## Data set: elastic constant C12 and transverse speed of sound of crystals that contain nickel

This data set lists the elastic constant C12 and transverse speed of sound of 16 crystals that contain nickel, all calculated with PET-OMat-S in UPET.

```
crystal	structure	C12 (GPa)	transverse speed of sound (km/s)
MnCoNi	I4mm	-54	3.467
CdNiTe2	R-3m	30	1.708
CdNi4HgO8	I-4m2	53	2.388
NaNi2	cubic Laves	55	2.997
CdNi2O4	I4_1/a	82	2.530
Ta6AlNi	Pm-3	87	2.380
MgNi2Sn	Heusler	98	2.507
Co3Ni2	P-3m1	112	3.144
FeCoNi2	R-3m	124	3.136
NiPd	WC type	143	2.312
Co5Ni4Ag	P3m1	144	2.842
Ni3Ge	Cu3Au type	147	3.106
FeNi2Ir	P-3m1	162	2.684
Ti2Ta2Co5Ni	P4mm	172	2.523
NiAgRu2	P4/mmm	174	2.541
Co2NiSiGe	P3m1	185	3.016
```

Among the crystals listed, the highest elastic constant C12 belongs to Co2NiSiGe (185 GPa) and the lowest elastic constant C12 to MnCoNi (−54 GPa). The elastic constants C12 do not follow the transverse speeds of sound in any clear way across this set. Averaged over the 3 crystals that contain cadmium, the elastic constant C12 is 55 GPa. For the remaining crystals the mean is 119 GPa.